### Films with (100) faces that contain oxygen: band gap and surface energy

This table lists the band gap and surface energy of 16 films with (100) faces that contain oxygen, as calculated with PBEsol in VASP.

```
crystal,crystal structure,film,band gap (eV),surface energy (J/m²)
KIO3(100),P2_1/m,8.3 Å,3.50,0.27
TiVO4(100),Pmn2_1,3.7 Å,0.00,0.38
RbNaLi2O2(100),Pmn2_1,5.2 Å,1.44,0.42
Mg2CdO3(100),C2/m,13.2 Å,1.70,0.69
Sr2FeClO3(100),P4/nmm,3.9 Å,0.56,0.69
Ca4SbPO(100),I4mm,9.1 Å,0.31,0.82
LaCuSO(100),P4/nmm,3.9 Å,1.30,0.84
Li2ScInO4(100),I-4m2,8.5 Å,2.61,0.85
Bi2SO2(100),I4/mmm,5.7 Å,0.00,0.90
SiGeO4(100),P-42_1m,8.6 Å,2.97,1.16
ZrTiO4(100),C2/m,15.2 Å,1.94,1.18
TiO2(100),Pbcn,11.3 Å,2.47,1.32
HfO2(100),P4_2/nmc,8.9 Å,3.27,1.64
LiSiNO(100),Pca2_1,10.4 Å,3.59,1.69
IrO2(100),rutile,11.2 Å,0.00,2.24
Mg3Zn2O5(100),C2/m,8.6 Å,0.00,2.70
```

In these data, band gap and surface energy do not appear to be related in any clear way.